## Crystals of four elements, computed elastic constant C33 and shear modulus

Listed here are 8 crystals of four elements together with their elastic constant C33 and shear modulus, each calculated with PET-OMAD-S in UPET.

```
crystal	structure	C33 (GPa)	shear modulus (GPa)
Zr2Pd12Si3Ge	P-6	203	39.6
Hf4Ta2CN5	P-3m1	476	146.7
ScTaInC	P6_3mc	234	77.8
HfMoPC	P3m1	445	119.9
ZrTaWC3	P3m1	451	162.7
CsKMgSe2	P-4m2	48	9.9
Ba2CuIO2	R-3m	61	13.1
GaAg2BS4	I-4	95	22.1
```

Of the crystals in the table, Hf4Ta2CN5 has the highest elastic constant C33 (476 GPa) and CsKMgSe2 the lowest (48 GPa). A higher shear modulus generally goes together with a higher elastic constant C33 in this table. The tendency does not hold for ZrTaWC3 and Hf4Ta2CN5. Although the shear modulus of ZrTaWC3 is higher (162.7 GPa, compared with 146.7 GPa), its elastic constant C33 of 451 GPa is lower than the 476 GPa of Hf4Ta2CN5. Taking the 4 crystals that contain carbon as a group gives a mean elastic constant C33 of 402 GPa, compared with 102 GPa for the rest of the table.